## Computed minimum direct gaps across crystals of space group Pmm2

I run mBJ calculations in VASP for 13 crystals of space group Pmm2, and the table shows the resulting minimum direct gaps. Before these calculations, PBEsol serves to relax the crystal structures. I include the mean atomic mass for comparison, but it comes straight from the formula, not from the calculations.

```
crystal       minimum direct gap (eV)  mean atomic mass (u)
Sr2HfTiO6                       3.805                 49.76
AlGaSbP                         1.090                 62.36
Mg3ZnO4                         4.817                 25.29
Hg2Pb2Te2SeS                    0.858                147.73
AlGaSbAs                        1.058                 73.35
Ca2ZrSnO6                       4.725                 38.61
ZnHgPI                          2.054                105.96
GaTlAsP                         0.243                 95.00
SrMgZrHfO6                      4.710                 47.76
ZrSnPb2O6                       3.466                 72.03
CaTi2SnO6                       2.397                 35.05
ScNbPb2O6                       2.808                 64.83
Zn4TeSe2S                       2.409                 72.39
```

Of all the crystals here, Mg3ZnO4 comes out with the largest minimum direct gap (4.817 eV), while GaTlAsP has the smallest (0.243 eV). Crystals with a higher mean atomic mass mostly have a smaller minimum direct gap, though not without exception. Compare Sr2HfTiO6 with CaTi2SnO6. The mean atomic mass is 49.76 u for Sr2HfTiO6 and 35.05 u for CaTi2SnO6. The minimum direct gap is 3.805 eV and 2.397 eV. So Sr2HfTiO6 has the higher mean atomic mass and yet the larger minimum direct gap. Of the crystals in the table, 7 contain oxygen. Their mean minimum direct gap is 3.818 eV, against 1.285 eV for the others. The mean atomic mass hardly separates AlGaSbAs (73.35 u) from ZrSnPb2O6 (72.03 u), while the minimum direct gap does: 1.058 eV for AlGaSbAs, 3.466 eV for ZrSnPb2O6.

These calculations do not show whether all of these crystals can be made, and some of them exist only on paper.